**Maximum shift of a host atom and density of states near the Fermi level of selected niobium vacancies**

The table below lists maximum shift of a host atom and density of states near the Fermi level for 6 niobium vacancies, calculated with r2SCAN in the unnamed plane-wave code.

\begin{tabular}{lrrrr}
\hline
crystal & crystal structure & defect & max. shift of a host atom (Å) & DOS within 0.4 eV of the Fermi level (states/eV per atom) \\
\hline
Nb3CN2 & P-6m2 & Nb vacancy (next to 3 C and 3 N), cell of 23 atoms & 0.138 & 0.313 \\
Nb3S4 & P6\_3/m & Nb vacancy, cell of 27 atoms & 0.143 & 0.418 \\
TaNbVN3 & P-6 & Nb vacancy, cell of 35 atoms & 0.040 & 0.263 \\
ZrHf2NbN4 & Cmmm & Nb vacancy, cell of 31 atoms & 0.096 & 0.282 \\
Nb7Ru & I4/mmm & Nb vacancy (site 3 of 3), cell of 31 atoms & 0.178 & 0.928 \\
NbWTe4 & – & Nb vacancy, sheet, cell of 35 atoms & 0.445 & 0.382 \\
\hline
\end{tabular}

- Maximum shift of a host atom ranges from 0.040 Å for the Nb vacancy in TaNbVN3 to 0.445 Å for the Nb vacancy in NbWTe4.
- Maximum shift of a host atom tends to follow density of states near the Fermi level: the entries with a higher density of states near the Fermi level mostly show a larger maximum shift of a host atom.
- Compare the Nb vacancy in Nb3S4 with the Nb vacancy in NbWTe4: density of states near the Fermi level 0.418 states/eV per atom against 0.382 states/eV per atom, so the Nb vacancy in Nb3S4 has the higher density of states near the Fermi level. Its maximum shift of a host atom, 0.143 Å, is still smaller than the 0.445 Å of the Nb vacancy in NbWTe4.
- For the 3 entries that contain nitrogen, the average maximum shift of a host atom comes to 0.091 Å, and for the remainder to 0.255 Å.